Reading a table of crystals of space group Cmmm: formation energy and net spin moment per atom

Consider the following 7 crystals of space group Cmmm. Their formation energy and net spin moment per atom were calculated using VASP at the PBE+U level, and the results are given in the table. Unlike the other columns, the mean atomic mass needs no calculation beyond the formula itself.

| crystal | formation energy (eV/atom) | net moment per atom (μB) | mean atomic mass (u) |
|---|---|---|---|
| KNi2F7 | −2.094 | 0.00 | 28.95 |
| K2YV5O15 | −2.469 | 0.00 | 28.77 |
| La4FeCoO8 | −3.012 | 0.21 | 57.03 |
| Sr4VMoO8 | −2.886 | 0.21 | 44.67 |
| Eu2In16NiPt6 | −0.450 | 0.57 | 134.81 |
| Ba4Y2Mn7O15 | −2.602 | 1.15 | 48.27 |
| Gd11Ni4Ag9 | −0.305 | 3.43 | 122.31 |

Crystals with a larger net spin moment per atom tend, on the whole, to have a higher mean atomic mass as well. Compare Ba4Y2Mn7O15 with La4FeCoO8: Ba4Y2Mn7O15 has the larger net spin moment per atom, 1.15 μB as against 0.21 μB, and yet its mean atomic mass (48.27 u) is lower than that of La4FeCoO8 (57.03 u). These calculations say nothing about whether each crystal can be made, and a number of them exist only on paper.